**Calculated defect formation energy and maximum atomic spin moment of point defects in crystals that contain magnesium**

This entry covers 6 point defects in crystals that contain magnesium. Their defect formation energy and maximum atomic spin moment were calculated with r2SCAN+D3(BJ), using the unnamed plane-wave code.

```
crystal      crystal structure                                                                defect  defect formation energy (eV)  max. spin moment of an atom (μB)
Mg2Al3GaO8                R-3m                                          Al vacancy, cell of 27 atoms                         12.79                               0.5
Ba3MgTaNbO9               P3m1                            Ba vacancy (site 1 of 3), cell of 29 atoms                         10.34                               0.4
Mg2SiO4                 spinel                                          Mg vacancy, cell of 55 atoms                          9.22                               0.2
MgZnO2                    P3m1  Mg vacancy, +2% biaxial strain in the (0001) plane, cell of 35 atoms                          9.20                               0.3
KMgScN2                  P-4m2                                          Mg vacancy, cell of 39 atoms                          4.81                               0.3
MgCl2                CdI2 type  Cl vacancy, +1% biaxial strain in the (0001) plane, cell of 26 atoms                          1.69                               0.0
```

The highest defect formation energy here is 12.79 eV, for the Al vacancy in Mg2Al3GaO8. The lowest is 1.69 eV, for the Cl vacancy in MgCl2. Where the maximum atomic spin moment is larger, the defect formation energy is mostly higher too. The Mg vacancy in KMgScN2 has a larger maximum atomic spin moment than the Mg vacancy in Mg2SiO4, at 0.3 μB against 0.2 μB. Yet its defect formation energy is lower, at 4.81 eV against 9.22 eV. All defects here carry no charge. Atoms are exchanged with the pure elements in computing their energies.